Here are 14 crystals with the antifluorite structure, each with its elastic constant C44, Debye temperature, band gap and lattice parameter a. The numbers come from calculations with r2SCAN, run in the unnamed plane-wave code.

| crystal | C44 (GPa) | elastic Debye temperature (K) | band gap (eV) | a (Å) |
|---|---|---|---|---|
| Be2C | 211.0 | 1705 | 1.53 | 4.3209 |
| Mg2C | 60.9 | 818 | 1.11 | 5.4223 |
| Co2P | 96.4 | 602 | 0.00 | 5.1059 |
| Mg2Si | 50.3 | 598 | 0.45 | 6.3379 |
| Mg2Ge | 48.4 | 469 | 0.44 | 6.3670 |
| Mg2Sn | 39.5 | 352 | 0.20 | 6.7612 |
| Ca2Ge | 21.8 | 329 | 0.82 | 7.1724 |
| K2O | 9.9 | 296 | 2.25 | 6.3639 |
| Ir2Sb | 64.9 | 273 | 0.00 | 6.0201 |
| Zn2Ge | 29.1 | 238 | 0.00 | 5.9618 |
| Rb2O | 5.0 | 183 | 1.82 | 6.7486 |
| Ga2Au | 26.2 | 173 | 0.00 | 6.1015 |
| Cd2Ge | 16.5 | 168 | 0.00 | 6.5300 |
| In2Cd | 7.0 | 106 | 0.00 | 6.8717 |

Look down the table, and a pattern appears. A higher elastic constant C44 generally goes with a higher Debye temperature. The tendency does not hold for Ir2Sb and Mg2Ge. Of the two, Ir2Sb has the higher elastic constant C44, at 64.9 GPa compared with 48.4 GPa. But its Debye temperature of 273 K is lower than the 469 K of Mg2Ge. The tendency also breaks down for Ga2Au and K2O. With 26.2 GPa, Ga2Au has a higher elastic constant C44 than K2O, which has 9.9 GPa. Even so, the Debye temperature of Ga2Au is lower, at 173 K versus 296 K.